Results for point defects in crystals that contain scandium: outward shift of the neighbours and maximum shift of a host atom

For 15 point defects in crystals that contain scandium we compute the outward shift of the neighbours and maximum shift of a host atom with PET-OMat-S+D3(BJ) in UPET 0.3.1. The table gives the values.

```
crystal     crystal structure                                               defect  mean outward shift of neighbours (Å)  max. shift of a host atom (Å)
ScSbTe2Se                 R3m                         Se vacancy, cell of 34 atoms                                   0.3                           0.33
Y2Sc3N5                  C2/m           Sc vacancy (site 1 of 2), cell of 29 atoms                                   0.2                           0.19
ScAl2InO6                  R3                         In vacancy, cell of 39 atoms                                   0.1                           0.47
YSc2Al3N6                  Cm           Al vacancy (6-fold site), cell of 23 atoms                                   0.1                           1.48
Sc2GaN3                 P-3m1                         Ga vacancy, cell of 23 atoms                                   0.1                           0.10
Sc2AlIn2N5                R3m           In vacancy (site 2 of 2), cell of 39 atoms                                   0.1                           0.11
YScO3                  P2_1/m                   Y-on-Sc antisite, cell of 30 atoms                                   0.1                           0.21
Sc4AlN5                  I4/m  N vacancy (next to 2 Al and 4 Sc), cell of 29 atoms                                   0.1                           0.14
ScN                 rock salt                          N vacancy, cell of 31 atoms                                   0.1                           0.07
YSc2N3                   C2/m            N vacancy (site 3 of 4), cell of 23 atoms                                   0.1                           0.12
Y3ScIn2N6                Pmmm   N vacancy (next to 4 In and 2 Y), cell of 23 atoms                                   0.0                           0.10
Sc6GaIn2N9              P-31m            N vacancy (site 1 of 3), cell of 35 atoms                                   0.0                           0.23
Sc3AlN4                 P-43m                  Al-on-Sc antisite, cell of 32 atoms                                  -0.1                           0.14
ScAl2In3N6                 Cm    Al-on-In antisite (site 3 of 3), cell of 36 atoms                                  -0.2                           0.23
Sc2Si2O7                 C2/m            O vacancy (site 3 of 3), cell of 32 atoms                                  -0.2                           0.23
```

The maximum shift of a host atom is largest for the Al vacancy in YSc2Al3N6, at 1.48 Å, and smallest for the N vacancy in ScN, at 0.07 Å. Comparing the maximum shift of a host atom with the outward shift of the neighbours, we see no consistent pattern.